Table of Fermi velocity and density of states near the Fermi level for crystals of the CsCl type

Calculations with LDA in PySCF gave the Fermi velocity and density of states near the Fermi level of 7 crystals of the CsCl type, which the table reports. The crystal structures were relaxed beforehand with PBE. The mean atomic mass follows from the chemical formula and is not a result of the calculations.

<table>
<tr><th>crystal</th><th>mean atomic mass (u)</th><th>mean Fermi velocity (×10⁵ m/s)</th><th>DOS within 0.2 eV of the Fermi level (states/eV per atom)</th></tr>
<tr><td>ZnCu</td><td>64</td><td>13.0</td><td>0.25</td></tr>
<tr><td>InSi</td><td>71</td><td>13.2</td><td>0.51</td></tr>
<tr><td>SiSn</td><td>73</td><td>13.9</td><td>0.54</td></tr>
<tr><td>YCu</td><td>76</td><td>5.7</td><td>0.60</td></tr>
<tr><td>CoRu</td><td>80</td><td>3.0</td><td>1.86</td></tr>
<tr><td>WMo</td><td>140</td><td>5.8</td><td>0.52</td></tr>
<tr><td>DyBi</td><td>186</td><td>0.7</td><td>5.16</td></tr>
</table>

The mean atomic mass and the density of states near the Fermi level tend to rise together: where the mean atomic mass is higher, the density of states near the Fermi level is mostly higher as well. Compared with YCu, WMo has a higher mean atomic mass (140 u against 76 u) but a density of states near the Fermi level that is lower (0.52 states/eV per atom against 0.60 states/eV per atom). This pair runs against the tendency. The density of states near the Fermi level is highest for DyBi, at 5.16 states/eV per atom, and lowest for ZnCu, at 0.25 states/eV per atom.